# A table of band gap, longitudinal speed of sound and Poisson's ratio for crystals of space group Pm-3m

The band gap, longitudinal speed of sound and Poisson's ratio given below for 10 crystals of space group Pm-3m come from calculations with PBEsol in Quantum ESPRESSO.

```
crystal,band gap (eV),longitudinal speed of sound (km/s),Poisson's ratio
Sc4SeN3,0.0,8.3,0.21
Mg3GaAs,0.0,4.5,0.33
Sn3PbTe4,0.0,3.5,0.24
Sc3AlN4,0.3,10.2,0.19
Ba4TeS3,1.7,4.0,0.26
Na8SO3,1.8,5.7,0.26
SrMg3O4,2.0,7.9,0.22
CsK3I4,3.7,2.3,0.29
Na4HF3,5.2,5.7,0.22
Cs3KF4,5.2,3.1,0.31
```

At one end of the range sits Mg3GaAs, whose Poisson's ratio is 0.33, and at the other end sits Sc3AlN4, with 0.19. There is a general tendency for the Poisson's ratio to be lower where the longitudinal speed of sound is higher. Mg3GaAs and Sn3PbTe4 run against this tendency. Although the longitudinal speed of sound of Mg3GaAs is higher, 4.5 km/s as against 3.5 km/s, its Poisson's ratio (0.33) is higher than that of Sn3PbTe4 (0.24).